**Calculated work function and density of states near the Fermi level of films with (001) faces**

Listed below are 17 films with (001) faces with their work function and density of states near the Fermi level, as computed with PBE in VASP 6.6.1. The crystal structures were relaxed beforehand with PBEsol, a different method from the one used for these values.

\begin{tabular}{lrrrr}
\hline
crystal & crystal structure & film & work function (eV) & DOS within 0.2 eV of the Fermi level (states/eV per atom) \\
\hline
YSb(001) & rock salt & 9.2 Å & 3.86 & 0.13 \\
TiSi2(001) & Cmcm & 8.9 Å & 4.49 & 0.37 \\
TiN(001) & rock salt & 18.9 Å & 2.91 & 0.40 \\
Ta2NbC3(001) & Immm & 14.2 Å & 4.11 & 0.42 \\
TaSiGe(001) & C2 & 20.0 Å & 4.37 & 0.48 \\
ScSi(001) & Cmcm & 9.1 Å & 3.77 & 0.53 \\
ScGe(001) & Cmcm & 11.2 Å & 3.67 & 0.55 \\
Al4Cu(001) & I4/m & 5.9 Å & 4.46 & 0.56 \\
Ti2SiGe3(001) & P2/c & 8.7 Å & 3.91 & 0.75 \\
CoCu(001) & P2/m & 18.2 Å & 4.87 & 0.88 \\
Hf3Co2Ge3(001) & Cmcm & 6.6 Å & 4.47 & 0.97 \\
NbH(001) & I4/mmm & 5.9 Å & 3.80 & 0.98 \\
Co(001) & fcc & 10.4 Å & 4.64 & 1.12 \\
Fe(001) & bcc & 7.2 Å & 3.90 & 1.18 \\
CaSi(001) & Cmcm & 3.9 Å & 2.81 & 1.22 \\
Ni(001) & fcc & 12.1 Å & 4.94 & 1.63 \\
TiCu(001) & P4/nmm & 5.8 Å & 4.17 & 2.29 \\
\hline
\end{tabular}

The values show no systematic dependence of the work function on the density of states near the Fermi level. Among the crystals, the 3 that contain copper average 1.24 states/eV per atom in density of states near the Fermi level, against 0.77 states/eV per atom for the remainder.